## Calculated values of degree of spin polarisation near the Fermi level and maximum atomic spin moment for crystals of two elements

In the table that follows, 7 crystals of two elements are listed together with their degree of spin polarisation near the Fermi level and maximum atomic spin moment. These values were not measured but calculated, with HSE06 in the unnamed plane-wave code.

| crystal | structure | degree of spin polarisation (%) | max. spin moment of an atom (μB) |
|---|---|---|---|
| VCo | CsCl type | 65 | 1.85 |
| ZrCo | CsCl type | 43 | 1.77 |
| Mn3Ge | Pm-3n | 23 | 4.14 |
| CoW | R-3m | 12 | 2.00 |
| TiCu3 | Cu3Au type | 42 | 1.42 |
| MnB | I4_1/amd | 2 | 3.00 |
| InFe | P6/mmm | 34 | 2.92 |

The highest degree of spin polarisation near the Fermi level in the table was that of VCo, 65 %, and the lowest was that of MnB, 2 %. In most cases, a crystal with a higher degree of spin polarisation near the Fermi level than another had a smaller maximum atomic spin moment. This did not hold for VCo and TiCu3. The degree of spin polarisation near the Fermi level of VCo was higher (65 % against 42 %), while its maximum atomic spin moment was larger (1.85 μB against 1.42 μB).